Calculated birefringence, elastic constant C11 and Young's modulus of crystals that contain tin

For 12 crystals that contain tin, the table lists birefringence, elastic constant C11 and Young's modulus as calculated at the PBEsol level in VASP.

| crystal | structure | birefringence, extraordinary less ordinary index | C11 (GPa) | Young's modulus (GPa) |
|---|---|---|---|---|
| GeSnS4 | I-4 | 0.08 | 31.1 | 25.4 |
| Mg4SiSnO8 | P3m1 | 0.06 | 149.8 | 107.3 |
| Ba2SnO4 | I4/mmm | 0.03 | 195.0 | 140.5 |
| SnSiO3 | R-3 | 0.01 | 247.7 | 93.6 |
| SiSn3C4 | P-43m | 0.00 | 243.7 | 250.5 |
| HfSnO3 | cubic perovskite | 0.00 | 360.2 | 226.1 |
| SnC | zinc blende | 0.00 | 209.3 | 216.3 |
| Ba2TiSnO6 | Fm-3m | 0.00 | 293.0 | 256.5 |
| SrTi2SnO6 | Fm-3m | 0.00 | 331.8 | 263.5 |
| Cs2SnBr6 | Fm-3m | 0.00 | 16.9 | 15.6 |
| Mg4TiSnO8 | F-43m | 0.00 | 230.1 | 195.9 |
| BaHf2SnO6 | P4/mmm | −0.05 | 346.1 | 239.1 |

The Young's modulus is highest for SrTi2SnO6 and lowest for Cs2SnBr6. Where the elastic constant C11 is higher, the Young's modulus tends to be higher too. SnSiO3 goes against this. Its elastic constant C11 is higher than that of SnC (247.7 GPa against 209.3 GPa), yet its Young's modulus is lower (93.6 GPa against 216.3 GPa). Among the 3 entries that contain titanium, the Young's modulus averages 238.6 GPa. The remaining crystals average 146.0 GPa.